Density, maximum zone-centre phonon frequency without LO shift and minimum optical phonon frequency for a set of crystals of two elements

The table below lists the density, maximum zone-centre phonon frequency without LO shift and minimum optical phonon frequency of 7 crystals of two elements. All values were calculated with rVV10 in the unnamed plane-wave code.

```
crystal	structure	density (g/cm³)	max. phonon at Γ, no LO shift (cm⁻¹)	min. optical phonon at Γ (cm⁻¹)
CrBr3	R-3	4.5	283.34	70.32
PbBr2	R-3m	5.7	122.69	67.58
AlS	P6_3/mmc	2.2	480.88	27.24
GaS	P6_3/mmc	3.8	343.28	24.03
InS	P6_3/mmc	4.5	276.65	23.68
ZrSe2	P6_3/mmc	5.3	247.65	18.48
GaSe	P6_3/mmc	4.8	287.96	17.61
```

The maximum zone-centre phonon frequency without LO shift and the density tend to move in opposite directions here: a higher maximum zone-centre phonon frequency without LO shift usually comes with a lower density. GaSe and InS go against this trend. GaSe has the higher maximum zone-centre phonon frequency without LO shift of the two (287.96 cm⁻¹ against 276.65 cm⁻¹), yet its density (4.8 g/cm³) is higher than that of InS (4.5 g/cm³). The density is highest for PbBr2 (5.7 g/cm³) and lowest for AlS (2.2 g/cm³).